The table below lists the calculated mean nearest-neighbour distance and energy above the bulk of 9 sheets that contain sulfur, obtained with PBE+D3(BJ) in GPAW 26.7.0.

| crystal | form | mean nearest-neighbour distance (Å) | energy above the bulk (J/m²) |
|---|---|---|---|
| GaS | single layer | 2.36 | 0.28 |
| Ta2BiPS4O4 | single layer | 2.07 | 0.35 |
| YBiSe2S | single layer | 2.79 | 0.38 |
| Re3S4Cl | 2 layers | 2.38 | 0.40 |
| HfS3 | 2 layers | 2.34 | 0.41 |
| Zr2Se3S3 | 2 layers | 2.42 | 0.42 |
| HfTeS | 2 layers | 2.67 | 0.43 |
| LuVS6 | single layer | 2.27 | 0.47 |
| HfPtSe3S | 2 layers | 2.52 | 0.51 |

Plotted against each other, energy above the bulk and mean nearest-neighbour distance would show no clear trend in this table. Reading down the column, YBiSe2S has the largest mean nearest-neighbour distance, 2.79 Å, and Ta2BiPS4O4 the smallest, 2.07 Å.